# Computed values for films with (001) faces: electron affinity and minimum direct gap

This table covers 14 films with (001) faces. For each, the electron affinity and minimum direct gap were computed with HSE06@PBE. GPAW was used. Before these calculations, the structures had been relaxed with PBEsol.

```
crystal,crystal structure,film,electron affinity (eV),minimum direct gap (eV)
GeO2(001),P4_12_12,7.2 Å,5.6,3.82
Na2CdSnS4(001),I-42m,16.4 Å,5.4,1.51
SnS2(001),Fd-3m,7.8 Å,4.6,1.95
Si(001),C2/m,"11.0 Å, H-capped",3.6,2.02
MgWO4(001),P2/c,9.9 Å,3.4,5.16
CaSeO4(001),I4_1/a,5.8 Å,3.3,5.66
Al2SiO5(001),Cmcm,13.6 Å,2.3,6.89
SrWO4(001),I4_1/a,5.9 Å,1.8,6.43
RbCl(001),rock salt,6.5 Å,1.0,6.02
CsCl(001),rock salt,6.9 Å,0.9,5.90
LiF(001),rock salt,4.0 Å,0.8,8.79
RbLiF2(001),C2/c,11.6 Å,0.7,7.09
KF(001),rock salt,5.3 Å,0.7,7.06
Na2Li3F5(001),–,"10 Å, Na at the surface",0.7,7.51
```

A mean electron affinity of 0.7 eV is obtained for the 4 crystals that contain fluorine. The remaining crystals give 3.2 eV. A tendency is seen between minimum direct gap and electron affinity. Where the minimum direct gap is larger, the electron affinity is mostly smaller. Against this tendency, the electron affinity of Al2SiO5(001) (2.3 eV) is larger than that of CsCl(001) (0.9 eV), although Al2SiO5(001) has a larger minimum direct gap (6.89 eV against 5.90 eV).